Here we collect the maximum zone-centre phonon frequency without LO shift and Young's modulus of 14 crystals of space group P4/mmm. Every value was calculated with PBE, using SIESTA.

\begin{tabular}{lrr}
\hline
crystal & max. phonon at Γ, no LO shift (cm⁻¹) & Young's modulus (GPa) \\
\hline
Cs5ICl4 & 148.73 & 13.54 \\
PdPt & 200.33 & 149.15 \\
NbCoRu2 & 218.45 & 311.67 \\
TaCo2Ru & 226.12 & 326.10 \\
TaCo2Rh & 246.45 & 349.17 \\
La2PN & 261.51 & 131.75 \\
FeNi & 319.49 & 227.52 \\
HgRu2Si & 322.88 & 216.48 \\
Li2MgSb & 361.04 & 73.58 \\
ScInN2 & 490.15 & 274.02 \\
CdCuO2 & 570.57 & 127.42 \\
Ba2ZrSnO6 & 686.04 & 227.35 \\
Mg2AsH & 825.69 & 95.54 \\
Na2TaNbO6 & 901.87 & 274.61 \\
\hline
\end{tabular}

In this table, the maximum zone-centre phonon frequency without LO shift and the Young's modulus show no clear relation to each other. If we split the table, the 3 crystals that contain oxygen come to a mean maximum zone-centre phonon frequency without LO shift of 719.49 cm⁻¹, against 329.17 cm⁻¹ for all others. Of all the crystals in the table, Na2TaNbO6 has the highest maximum zone-centre phonon frequency without LO shift at 901.87 cm⁻¹, while Cs5ICl4 has the lowest maximum zone-centre phonon frequency without LO shift at 148.73 cm⁻¹.